**Calculated band gap and lattice parameter a of crystals of space group R3 that contain silicon**

The table below lists the band gap and lattice parameter a of 7 crystals of space group R3 that contain silicon, calculated with LDA in the unnamed code.

| crystal | band gap (eV) | a (Å) |
|---|---|---|
| Co3NiSi4 | 0.0 | 6.164 |
| Co3PdSi4 | 0.0 | 6.274 |
| Co3PtSi4 | 0.0 | 6.302 |
| Co3Si4Ge | 0.0 | 6.054 |
| Si11C | 0.2 | 6.347 |
| Si11Sn | 0.2 | 6.687 |
| Si11Ge | 0.3 | 6.603 |

The largest lattice parameter a in the table belongs to Si11Sn, at 6.687 Å. The smallest belongs to Co3Si4Ge, at 6.054 Å. On the whole, the band gap is larger where the lattice parameter a is larger, though the tendency is not strict.

The tendency does not hold for Si11Sn and Si11Ge. Although the lattice parameter a of Si11Sn is larger (6.687 Å, compared with 6.603 Å), its band gap of 0.2 eV is smaller than the 0.3 eV of Si11Ge. Along Co3NiSi4 6.164 Å, Co3PdSi4 6.274 Å, Co3PtSi4 6.302 Å, where a single element moves down its group, each step brings a larger value of the lattice parameter a. Of the crystals in the table, 4 contain cobalt. Their mean lattice parameter a is 6.199 Å, while that of the other crystals is 6.546 Å.